## Calculated values of change in volume per atom, substitution energy and distance to the site's neighbours across point defects in crystals that contain aluminium

This data set lists the change in volume per atom, substitution energy and distance to the site's neighbours of 18 point defects in crystals that contain aluminium, all calculated with MACE-MPA-0 in MACE.

| crystal | crystal structure | defect | change in volume (%) | substitution energy (eV) | mean distance to neighbours (Å) |
|---|---|---|---|---|---|
| Al2O3 | R-3c | As-doped, cell of 40 atoms | 7.68 | 12.30 | 2.26 |
| ScAlN2 | P3m1 | Se-doped, cell of 36 atoms | 3.52 | 2.07 | 2.48 |
| YScAl4N6 | Cm | Ge-doped, cell of 36 atoms | 4.10 | 6.14 | 2.38 |
| AlInBAs3 | P3m1 | Cd-doped, cell of 24 atoms | -0.41 | 0.16 | 2.59 |
| AlGa3Sb4 | P-43m | Sn-doped, cell of 32 atoms | 1.20 | 0.50 | 2.84 |
| Mn4Al11 | P-1 | Co-doped, cell of 30 atoms | -0.43 | -0.32 | 2.60 |
| Zr3TaAl2C2 | P3m1 | B-doped, cell of 32 atoms | 0.76 | 1.04 | 2.32 |
| AlGa2N3 | P3m1 | S-doped, +4.5% biaxial strain in the (0001) plane, cell of 24 atoms | 2.52 | 0.91 | 2.28 |
| AlGaSbP | R3m | O-doped, cell of 28 atoms | 0.20 | -1.73 | 2.64 |
| TiAl4Cu | P4/nmm | Zr-doped, cell of 24 atoms | 1.36 | -0.30 | 2.89 |
| AlCuTeS | I2_12_12_1 | Cd-doped, cell of 32 atoms | 1.41 | 0.70 | 2.68 |
| Hf3AlN | Cmcm | O-doped, cell of 30 atoms | -0.12 | -1.41 | 2.28 |
| Y2Sc2AlN5 | R3m | O-doped, cell of 30 atoms | -0.66 | -3.54 | 2.41 |
| ScAl2In3N6 | P31m | Mg-doped, cell of 36 atoms | -0.88 | -1.49 | 2.09 |
| AlGaPN | Pm | Ge-doped, cell of 32 atoms | 5.48 | 2.28 | 2.48 |
| CaAl2 | cubic Laves | Ge-doped, cell of 24 atoms | -0.40 | -0.26 | 2.86 |
| Al4NiPtIrRu | Pmmm | Ag-doped, cell of 32 atoms | 0.53 | 1.90 | 2.82 |
| AlGaFeCo | P4mm | Si-doped, cell of 32 atoms | -1.16 | -0.77 | 2.41 |

The substitution energies and changes in volume per atom in the table broadly rise together, so that a crystal with a higher substitution energy usually also has a larger change in volume per atom. Set against O-doped AlGaSbP, Co-doped Mn4Al11 breaks the pattern: with -0.32 eV its substitution energy is higher than the -1.73 eV of O-doped AlGaSbP, but with -0.43 % its change in volume per atom is smaller than the 0.20 % of O-doped AlGaSbP. A further exception is Ag-doped Al4NiPtIrRu, which has a higher substitution energy than Zr-doped TiAl4Cu (1.90 eV against -0.30 eV), yet its change in volume per atom, at 0.53 %, is smaller than that of Zr-doped TiAl4Cu, which is 1.36 %. Of all entries, As-doped Al2O3 has the highest substitution energy, at 12.30 eV, while O-doped Y2Sc2AlN5 has the lowest substitution energy, at -3.54 eV. Every defect is treated as neutral, and its energy is given for the exchange of atoms with the pure elements.